VASP 6.6.1 calculations at the PBEsol level supplied the work function and maximum atomic spin moment of the 8 films with (001) faces collected here.

| crystal | crystal structure | film | work function (eV) | max. spin moment of an atom (μB) |
|---|---|---|---|---|
| NiCu(001) | C2/m | 17.0 Å | 4.703 | 0.3 |
| HfVO4(001) | P2_1 | 5.0 Å | 2.967 | 0.9 |
| CeTe(001) | rock salt | 12.5 Å | 3.122 | 1.0 |
| VO2(001) | Pnma | 8.4 Å | 4.484 | 1.1 |
| Co2Rh(001) | Immm | 7.7 Å | 4.549 | 1.8 |
| Co6Ru(001) | C2/m | 16.4 Å | 4.268 | 1.8 |
| Co(001) | fcc | 19.0 Å | 4.768 | 1.8 |
| Fe(001) | – | 13 Å, Fe at the surface | 4.018 | 2.9 |

HfVO4(001) has the smallest work function in the set, 2.967 eV, while that of Co(001) is the largest, at 4.768 eV. In this table, maximum atomic spin moment and work function show no clear relation. Averaged over the 3 crystals that contain cobalt, the work function comes to 4.528 eV. For the others it is 3.859 eV.